## Computed Debye temperature and effective electron mass across crystals that contain germanium

We calculate Debye temperature and effective electron mass for 11 crystals that contain germanium with PBEsol, using VASP, and list them below.

| crystal | elastic Debye temperature (K) | electron mass (mₑ) |
|---|---|---|
| Mg2GeO4 (P-3m1) | 594.97 | 0.37 |
| HfGe2SnO8 (Cmmm) | 583.46 | 0.28 |
| SiGeN2O (P2_1) | 626.60 | 0.42 |
| Hf2NiPtGe2 (R3m) | 318.49 | 0.80 |
| GeSnS4 (P222_1) | 197.51 | 0.37 |
| SiGeSn2O8 (Imm2) | 606.17 | 0.23 |
| SiGe2SnO8 (Imm2) | 704.13 | 0.25 |
| GeCS4 (I-4) | 350.94 | 0.81 |
| YScSiGeO7 (P1) | 511.51 | 0.52 |
| SiGeSn2O8 (Cmm2) | 658.08 | 0.23 |
| MgZnGe2O6 (R3) | 592.70 | 0.28 |

Sorting by Debye temperature roughly reverses the order by effective electron mass: the higher the Debye temperature, the smaller the effective electron mass, on the whole. Compare SiGeN2O with HfGe2SnO8: the Debye temperature of SiGeN2O is higher at 626.60 K (against 583.46 K), but its effective electron mass of 0.42 mₑ is larger than the 0.28 mₑ of HfGe2SnO8. YScSiGeO7 and GeSnS4 likewise go against the tendency. The Debye temperature of YScSiGeO7 is higher (511.51 K against 197.51 K), while its effective electron mass is larger (0.52 mₑ against 0.37 mₑ for GeSnS4). These calculations do not show whether all of these crystals can be made. Some exist only on paper.